For 13 crystals that contain copper, the volume per atom, formation energy and density were computed with PBE in GPAW, and the results appear in the table. Unlike the other columns, the mean atomic mass required no calculation beyond the formula.

| crystal | volume per atom (Å³) | mean atomic mass (u) | formation energy (eV/atom) | density (g/cm³) |
|---|---|---|---|---|
| CuAu2Sn (P3m1) | 19.1 | 144.05 | 0.103 | 12.531 |
| CuAgPd2 (Heusler) | 15.3 | 96.06 | -0.015 | 10.453 |
| CuPb2S3 (P-6) | 29.5 | 95.69 | -0.172 | 5.381 |
| InCuPd (P3m1) | 16.3 | 94.93 | -0.208 | 9.666 |
| GaCu2Ag4Si (R-3m) | 15.7 | 82.05 | 0.111 | 8.656 |
| Al3In3Co2CuAu (Pm) | 17.4 | 80.38 | -0.153 | 7.662 |
| AlInCu (Fmmm) | 17.7 | 68.45 | -0.008 | 6.428 |
| AlGaCu2Se4 (I-4) | 22.6 | 67.46 | -0.557 | 4.961 |
| CuCl (wurtzite) | 20.1 | 49.50 | -0.415 | 4.081 |
| BeNiCu2 (P4/mmm) | 10.7 | 48.70 | -0.092 | 7.546 |
| AlCu (Cmmm) | 14.0 | 45.26 | -0.047 | 5.385 |
| MgZnGaCuS4 (I-4) | 20.5 | 43.90 | -0.847 | 3.555 |
| Al5CuAg (P-6m2) | 16.0 | 43.76 | -0.016 | 4.542 |

The highest density belonged to CuAu2Sn (12.531 g/cm³), the lowest to MgZnGaCuS4 (3.555 g/cm³). Where the density was higher, the mean atomic mass was usually higher too. A counterexample came from Al3In3Co2CuAu and CuPb2S3: with 7.662 g/cm³ the density of Al3In3Co2CuAu was higher than the 5.381 g/cm³ of CuPb2S3, but its mean atomic mass of 80.38 u was lower than 95.69 u. The lower density of CuPb2S3 came entirely from how much room its atoms took up: 29.5 Å³ per atom, while Al3In3Co2CuAu needed only 17.4 Å³. That outweighed the heavier atoms of CuPb2S3, because density is mean atomic mass divided by volume per atom. The comparison of BeNiCu2 with AlGaCu2Se4 turned up a further case. The density of BeNiCu2 was higher (7.546 g/cm³ versus 4.961 g/cm³), and yet the mean atomic mass of BeNiCu2 was lower (48.70 u versus 67.46 u). At first sight AlGaCu2Se4 might have been expected to be the denser material, since its atoms were heavier. Each of them, however, occupied 22.6 Å³ against 10.7 Å³ in BeNiCu2. With density equal to mean atomic mass over volume per atom, that tipped the balance toward BeNiCu2. CuPb2S3 and AlCu had nearly the same density, 5.381 g/cm³ and 5.385 g/cm³, but clearly different mean atomic masses: 95.69 u and 45.26 u.

PBE usually gives volumes slightly larger than measured ones, and so densities slightly too low.